The table lists 18 films with (001) faces together with their work function and net spin moment per atom. All values were calculated with r2SCAN in VASP. All crystal structures had been optimized with PBE before the calculations.

```
crystal        crystal structure                     film  work function (eV)  net moment per atom (μB)
VO2(001)                  rutile                    5.7 Å                 5.2                     0.333
Co5Ru(001)                  P2/m                    6.2 Å                 5.1                     1.723
V4GaS8(001)                F-43m                    9.7 Å                 5.1                     0.380
Co3Ir2(001)                 Immm                    6.5 Å                 4.9                     1.604
Ni3Pd2(001)                 C2/m                   10.9 Å                 4.7                     0.622
FeGe(001)                  P2_13                    4.7 Å                 4.6                     1.279
Co3Cu2(001)                 Immm                   19.0 Å                 4.5                     1.091
SrMnPbO4(001)                  –  12 Å, Pb at the surface                 4.5                     0.428
MnGe(001)                  P2_13                    9.5 Å                 4.4                     1.423
Fe2Ni3(001)                    –  13 Å, Ni at the surface                 4.3                     1.597
MnNi2Mo(001)                   –  11 Å, Mn at the surface                 3.9                     1.234
Fe(001)                      bcc                    8.5 Å                 3.7                     2.853
Mn2As(001)                P4/nmm                   12.6 Å                 3.7                     2.117
LaMnSi2(001)                Cmcm                    4.0 Å                 3.4                     1.014
Sr2CrO4(001)              I4/mmm                   19.1 Å                 3.2                     0.286
EuS(001)               rock salt                    8.8 Å                 2.4                     3.499
Sr2VO4(001)               I4/mmm                   19.2 Å                 2.1                     0.143
Cs2Mo(001)                  Pnma                    6.3 Å                 1.8                     1.967
```

The largest net spin moment per atom in the table belongs to EuS(001), at 3.499 μB. The smallest belongs to Sr2VO4(001), at 0.143 μB. We look for a trend between the net spin moment per atom and the work function. This table shows none. Consider only the 4 crystals that contain oxygen. Their mean net spin moment per atom comes to 0.297 μB. The remaining crystals give a mean of 1.600 μB.